Calculated values only: elastic constant C12, elastic constant C33, shear modulus and elastic constant C11 of 10 crystals of space group P6_3/mmc, obtained with the unnamed plane-wave code at the PBE level.

```
crystal    C12 (GPa)  C33 (GPa)  shear modulus (GPa)  C11 (GPa)
WMoN2         236.82      753.8                204.0     608.57
KBa3Ru2O9      47.45       51.3                 28.3     111.88
TiMoN2        177.06      743.7                206.6     530.90
La2Sn          45.46       81.7                 17.3      67.23
Ca3BAsO3       41.72       94.5                 42.5     147.75
Li2AuP         81.88       89.1                 28.4     135.17
ScZn4InO7     125.05      213.2                 47.8     211.30
ScGa3C3        95.08      242.6                118.5     360.79
CsNiCl3         8.70       48.6                  6.6      23.84
CuScO2         65.36      358.0                 46.7     204.28
```

A higher elastic constant C11 tends to come with a higher elastic constant C33 in this set. Not every pair fits. KBa3Ru2O9 has 111.88 GPa for the elastic constant C11 and La2Sn has 67.23 GPa, but the elastic constant C33 of KBa3Ru2O9 (51.3 GPa) is lower than that of La2Sn (81.7 GPa). Between CsNiCl3 (48.6 GPa) and WMoN2 (753.8 GPa) lies the whole spread of elastic constant C33 in this table.